**Crystals that contain indium, with calculated band gaps**

For 10 crystals that contain indium we calculated the band gaps with HSEsol, using VASP, and collected the results in the table below. The crystal structures were relaxed beforehand with a different method, PBE. Unlike the other columns, the mean atomic mass does not come from the calculations but from the formula of each crystal.

| crystal | mean atomic mass (u) | band gap (eV) |
|---|---|---|
| Al2InP3 (P3m1) | 44 | 1.9 |
| AlGaIn4P6 (Cm) | 62 | 1.6 |
| Al5InSb6 (P31m) | 82 | 1.4 |
| Sc2AlInN4 (Cmmm) | 36 | 2.0 |
| In2SbP (P3m1) | 96 | 0.0 |
| In2O (Pn-3m) | 82 | 0.0 |
| GaInAsP (Pmm2) | 73 | 0.8 |
| Sc3InN4 (Pmmm) | 38 | 1.7 |
| Al3In3SbAs2P3 (Pm) | 66 | 0.6 |
| AlIn3Bi4 (P-43m) | 151 | 0.0 |

As a rule, the mean atomic mass is lower where the band gap is larger. This is a tendency, not a strict law. Al5InSb6 and Al3In3SbAs2P3 go against this tendency. Al5InSb6 has the larger band gap of the two (1.4 eV against 0.6 eV), yet its mean atomic mass (82 u) is higher than that of Al3In3SbAs2P3 (66 u). Not every crystal here is known to be makeable. These calculations cannot show that, and some of the entries exist only on paper.